Calculations with PBE in the unnamed code give the mean nearest-neighbour distance and work function for each of the 16 sheets that contain titanium in the table.

| crystal | mean nearest-neighbour distance (Å) | work function (eV) |
|---|---|---|
| TiSe2 | 2.5640 | 5.35 |
| Ti3SnS8 | 2.4589 | 6.16 |
| Ti4Se7S | 2.5233 | 5.37 |
| TiSnS4 | 2.4851 | 6.13 |
| ZrTi2Se6 | 2.5917 | 5.31 |
| ZrTiTe4 | 2.8221 | 4.87 |
| TiCl3 | 2.4273 | 5.17 |
| TiTe2 | 2.7807 | 4.86 |
| Ti2WSe5S | 2.5094 | 5.67 |
| ZrTiTe3Se | 2.7098 | 4.91 |
| TiNbS4 | 2.4655 | 6.13 |
| Ti2Se3S | 2.5016 | 5.41 |
| ZrTiTeSe3 | 2.6337 | 5.08 |
| ZrTiSe4 | 2.6062 | 5.33 |
| TiTa4S10 | 2.4608 | 5.95 |
| TiTaMo2Se8 | 2.5543 | 5.45 |

With 6.16 eV, the work function of Ti3SnS8 is the largest in the table. The work function of TiTe2, 4.86 eV, is the smallest. On the whole, the work function and the mean nearest-neighbour distance move in opposite directions: where the work function is larger, the mean nearest-neighbour distance is mostly smaller.

Compare Ti2WSe5S with TiCl3: the work function is larger for Ti2WSe5S (5.67 eV) than for TiCl3 (5.17 eV), while the mean nearest-neighbour distance of Ti2WSe5S (2.5094 Å) is larger than that of TiCl3 (2.4273 Å). This is an exception to the tendency. The 4 crystals that contain tellurium have a mean work function of 4.93 eV. For the others, the mean is 5.62 eV.